Below are the gap between filled and empty levels and maximum atomic spin moment of 9 fluorine interstitials. These were computed, not measured. We used HSE06 as run in VASP 6.6.1. We did not relax the structures here. That had been done earlier with PBEsol.

| crystal | crystal structure | defect | gap between filled and empty levels (eV) | max. spin moment of an atom (μB) |
|---|---|---|---|---|
| ZnCo2S4 | spinel | F interstitial, cell of 29 atoms | 0.596 | 0.92 |
| MgZnO2 | P4/mmm | F interstitial, cell of 33 atoms | 2.652 | 0.66 |
| Li4NF | I4_1/a | F interstitial, cell of 25 atoms | 0.000 | 0.26 |
| ZnF2 | P4_2/mnm | F interstitial, cell of 25 atoms | 2.889 | 0.46 |
| Si3PbO8 | C2 | F interstitial, cell of 25 atoms | 2.743 | 0.58 |
| Cu2O | Pn-3m | F interstitial, cell of 25 atoms | 0.000 | 0.18 |
| Ca6MnN5 | P6_3/mcm | F interstitial, cell of 25 atoms | 1.788 | 2.04 |
| NaLiAl2Se4 | C222_1 | F interstitial, cell of 33 atoms | 0.498 | 0.37 |
| Ge3N4 | I-43d | F interstitial, cell of 29 atoms | 0.000 | 0.12 |

A larger gap between filled and empty levels generally went with a larger maximum atomic spin moment. This was a tendency, not a strict rule. The F interstitial in ZnF2 went against this. Its gap between filled and empty levels was larger than that of the F interstitial in ZnCo2S4 (2.889 eV against 0.596 eV). Yet its maximum atomic spin moment was smaller: 0.46 μB against 0.92 μB. The F interstitial in Si3PbO8 was another exception. Its gap between filled and empty levels was larger than that of the F interstitial in Ca6MnN5 (2.743 eV against 1.788 eV). Yet its maximum atomic spin moment was smaller than that of the F interstitial in Ca6MnN5 (0.58 μB against 2.04 μB). Among the crystals that contain zinc, 3 in all, the gap between filled and empty levels averaged 2.046 eV. The remaining crystals averaged 0.838 eV.